Calculations with r2SCAN in VASP give the defect formation energy and maximum shift of a host atom for each of the 10 point defects in crystals that contain indium in the table.

| crystal | crystal structure | defect | defect formation energy (eV) | max. shift of a host atom (Å) |
|---|---|---|---|---|
| Ga3In2N5 | R3m | N interstitial, cell of 31 atoms | 3.600 | 0.761 |
| AlIn2PN2 | Cm | Al vacancy (next to 1 N), cell of 35 atoms | 5.651 | 0.632 |
| Sc2AlIn2N5 | C2/m | Al-on-In antisite, cell of 30 atoms | −2.482 | 0.244 |
| AlGaIn2P4 | R3m | Al-on-In antisite (site 2 of 2), cell of 32 atoms | −0.839 | 0.152 |
| Ga2In3As5 | R3m | In-on-As antisite (site 5 of 5), cell of 30 atoms | 2.110 | 0.127 |
| Hf2InC | P6_3/mmc | Hf vacancy, cell of 31 atoms | 5.278 | 0.116 |
| AlInSbP | R3m | In vacancy, cell of 27 atoms | 4.134 | 0.115 |
| YSc2InN4 | R-3m | In-on-Sc antisite, cell of 32 atoms | 4.515 | 0.063 |
| ScInO3 | R-3 | In-on-Sc antisite, cell of 40 atoms | 5.065 | 0.061 |
| Na3In2Ag | Fd-3m | Ag vacancy, cell of 23 atoms | 0.748 | 0.054 |

The defect formation energy does not rise or fall with the maximum shift of a host atom in any consistent manner here. No crystal in the table has a maximum shift of a host atom above that of the N interstitial in Ga3In2N5, which is 0.761 Å, and none has one below that of the Ag vacancy in Na3In2Ag, which is 0.054 Å.

The energies are for neutral defects, where atoms are exchanged with the pure elements.